Crystals that contain tantalum: density and volume per atom

The density and volume per atom of 9 crystals that contain tantalum were calculated with BLYP+D4 in VASP and are gathered in the table that follows. Mean atomic masses are listed for reference. They follow from the formulas rather than from the calculations.

```
crystal	structure	density (g/cm³)	volume per atom (Å³)	mean atomic mass (u)
TaRu	P4/mmm	14.58	16.1	141.01
TaSe2	CdI2 type	8.43	22.2	112.96
TaN	rock salt	14.88	10.9	97.48
TaN	P-62m	13.91	11.6	97.48
TaN	WC type	14.68	11.0	97.48
TaC	rock salt	14.14	11.3	96.48
TaS2	CdI2 type	6.96	19.5	81.69
TaSi2	P6_422	8.93	14.7	79.04
KTaO3	cubic perovskite	6.78	13.1	53.61
```

The density ranges from 6.78 g/cm³ for KTaO3 to 14.88 g/cm³ for TaN (rock salt). The volume per atom and the density largely move against each other, and a lower density is found mostly among the crystals whose volume per atom is larger. Among the crystals that break the pattern are TaRu and TaN (P-62m), where a larger volume per atom for TaRu (16.1 Å³ against 11.6 Å³) goes with a higher density (14.58 g/cm³ against 13.91 g/cm³). Although TaRu has the larger volume per atom, it is the denser of the two because its atoms are heavier on average, at 141.01 u against 97.48 u for TaN (P-62m).